Calculated change in volume per atom and distance to the site's neighbours of point defects in crystals that contain gallium

This table contains change in volume per atom and distance to the site's neighbours of 9 point defects in crystals that contain gallium, computed at the MACE-MPA-0 level with MACE.

| crystal | crystal structure | defect | change in volume (%) | mean distance to neighbours (Å) |
|---|---|---|---|---|
| GaIn2Te2Se | P3m1 | Zn-doped, cell of 24 atoms | -0.72 | 2.88 |
| AlGa5As6 | R3 | C-doped, cell of 24 atoms | -4.03 | 2.07 |
| InGaZnO4 | R3m | Ta-doped, cell of 28 atoms | 1.50 | 2.04 |
| Al4Ga3P7 | R3m | 14.3% Sn | 4.79 | 2.69 |
| Ga2CdSe4 | I-4 | Ge-doped, cell of 35 atoms | -0.10 | 2.44 |
| ScAlGa2O6 | R3 | Zr-doped, cell of 40 atoms | 0.76 | 2.13 |
| GaAlSb2 | Cm | 12.5% Si | -3.35 | 2.46 |
| Ga2In3As4P | R3m | Hg-doped, cell of 30 atoms | -0.03 | 2.62 |
| Cr2GaAuO4 | C2/m | 25% Rh, −1% biaxial strain in the (001) plane | 0.33 | 2.06 |

No clear relation between the change in volume per atom and the distance to the site's neighbours is seen in this table. The 3 crystals that contain oxygen have a mean distance to the site's neighbours of 2.08 Å, against 2.53 Å for the remaining crystals. Zn-doped GaIn2Te2Se shows the largest distance to the site's neighbours of the table and Ta-doped InGaZnO4 the smallest.